Listed are 11 crystals of space group C2/m with their maximum atomic spin moment and volume per atom, as calculated in VASP with PBE+U. Mean atomic masses were taken from the formulas and were not a result of the calculations.

```
crystal     max. spin moment of an atom (μB)  volume per atom (Å³)  mean atomic mass (u)
MgV4Co3O12                              2.67                 10.19                 29.84
Cs2Mn6O13                               3.52                 13.30                 38.26
K2Cr8O17                                2.56                 13.04                 28.38
Cs2TlCoF6                               3.25                 20.18                 64.31
Sr4LaV5O15                              1.40                 12.10                 39.36
Na2ScCoF7                               2.79                 13.95                 25.71
NaEu2AlP3                               6.73                 23.65                 63.83
Cr4GeO8                                 2.98                 11.70                 31.43
Hf2FeAuF11                              3.80                 15.51                 54.58
KLiMnO2                                 4.46                 14.11                 26.59
Na3V3CrO8                               2.91                 11.48                 26.79
```

A tendency showed between maximum atomic spin moment and volume per atom: the two mostly rose together. Na3V3CrO8 and K2Cr8O17 did not fit the tendency. Na3V3CrO8 had the larger maximum atomic spin moment, 2.91 μB against 2.56 μB, and still the smaller volume per atom, 11.48 Å³ against 13.04 Å³.